### Table of formation energies: crystals of space group P3m1

For 12 crystals of space group P3m1, formation energies were calculated with PBE, using GPAW. The table gives the results. The formula alone gives the mean atomic mass. It is not an output of the calculations.

| crystal | formation energy (eV/atom) | mean atomic mass (u) |
|---|---|---|
| Ti5NbC3N3 | −1.2457 | 34.19 |
| CdCu2O3 | −0.5182 | 47.92 |
| Zn4TeSeS2 | −0.6540 | 66.53 |
| TaNbC2 | −0.6509 | 74.47 |
| In6AsP5 | −0.2455 | 76.56 |
| Ta4NbVC2N4 | −0.8340 | 78.97 |
| InCu2Ag | 0.0471 | 87.45 |
| InAuS2 | −0.2490 | 93.98 |
| CoRh7Ru6 | 0.0329 | 98.98 |
| Ge5Pb3 | 0.2123 | 123.09 |
| In2Cu3Au3Sn | 0.0027 | 125.54 |
| In3CuAg2Au9 | −0.0339 | 159.77 |

Ge5Pb3 has the highest formation energy in the table, 0.2123 eV/atom. Ti5NbC3N3 has the lowest, −1.2457 eV/atom. Formation energy and mean atomic mass tend to rise together. A higher formation energy usually comes with a higher mean atomic mass. Against the trend, CdCu2O3 has a higher formation energy than Ta4NbVC2N4, −0.5182 eV/atom against −0.8340 eV/atom, and a mean atomic mass that is lower, 47.92 u against 78.97 u. The same break shows for InCu2Ag against In3CuAg2Au9. With the higher formation energy, 0.0471 eV/atom against −0.0339 eV/atom, InCu2Ag still has a mean atomic mass that is lower, 87.45 u against 159.77 u. Averaged over the 3 crystals that contain niobium, the formation energy comes to −0.9102 eV/atom. Over the others it comes to −0.1562 eV/atom.